# Calculated density of states near the Fermi level and defect formation energy for point defects in crystals that contain hafnium

For 6 point defects in crystals that contain hafnium, I calculated density of states near the Fermi level and defect formation energy with PBEsol in the unnamed plane-wave code, and the table collects them.

```
crystal	crystal structure	defect	DOS within 0.4 eV of the Fermi level (states/eV per atom)	defect formation energy (eV)
Hf2Ti2C3N	R-3m	Ti vacancy, cell of 31 atoms	0.23	7.2
HfN	NiAs type	C interstitial, cell of 37 atoms	0.24	4.8
ZrHfN2	P-6m2	Zr vacancy, cell of 47 atoms	0.26	4.4
Hf3TiN4	C2/m	Hf vacancy (site 3 of 4), cell of 47 atoms	0.32	3.0
HfMo2	cubic Laves	H interstitial, cell of 25 atoms	0.55	-0.3
ZrHfV4	F-43m	Zr-on-V antisite, cell of 24 atoms	1.67	0.6
```

Mostly, the crystals with a higher density of states near the Fermi level show a lower defect formation energy. Compare the Zr-on-V antisite in ZrHfV4 with the H interstitial in HfMo2: the Zr-on-V antisite in ZrHfV4 has the higher density of states near the Fermi level, 1.67 states/eV per atom against 0.55 states/eV per atom, while its defect formation energy of 0.6 eV is higher than the -0.3 eV of the H interstitial in HfMo2.

Each defect is neutral, and the energies assume atoms are exchanged with the pure elements.